Volume per atom and density computed for crystals of three elements

We used VASP 6.6.1 with revPBE+D3(BJ) to calculate the volume per atom and density of 11 crystals of three elements, and the table summarizes what came out. The mean atomic mass needs no calculation, as it follows from the formula alone.

| crystal | mean atomic mass (u) | volume per atom (Å³) | density (g/cm³) |
|---|---|---|---|
| Li2FeS2 (P-3m1) | 26.8 | 14.1 | 3.15 |
| CsSnI3 (cubic perovskite) | 126.5 | 47.5 | 4.43 |
| Sr3SnO (Pm-3m) | 79.5 | 26.8 | 4.93 |
| BaTiO3 (P4mm) | 46.6 | 13.1 | 5.92 |
| BaTiO3 (cubic perovskite) | 46.6 | 12.9 | 6.02 |
| HfSiO4 (I4_1/amd) | 45.1 | 10.8 | 6.93 |
| BiClO (P4/nmm) | 86.8 | 18.4 | 7.81 |
| PbTiO3 (cubic perovskite) | 60.6 | 12.2 | 8.23 |
| CoPtO2 (R-3m) | 71.5 | 10.3 | 11.58 |
| Pd3PbC (Pm-3m) | 107.7 | 15.0 | 11.93 |
| GaIr3Si2 (P6/mmm) | 117.1 | 15.6 | 12.45 |

On the whole, crystals with a larger volume per atom also tend to have a higher mean atomic mass, although the trend is not without exceptions. Li2FeS2 and CoPtO2 go against this tendency: with a volume per atom of 14.1 Å³, Li2FeS2 exceeds CoPtO2 (10.3 Å³) in this respect, yet its mean atomic mass, 26.8 u, is lower than that of CoPtO2, 71.5 u. Across the table, the volume per atom ranges from 10.3 Å³ for CoPtO2 to 47.5 Å³ for CsSnI3.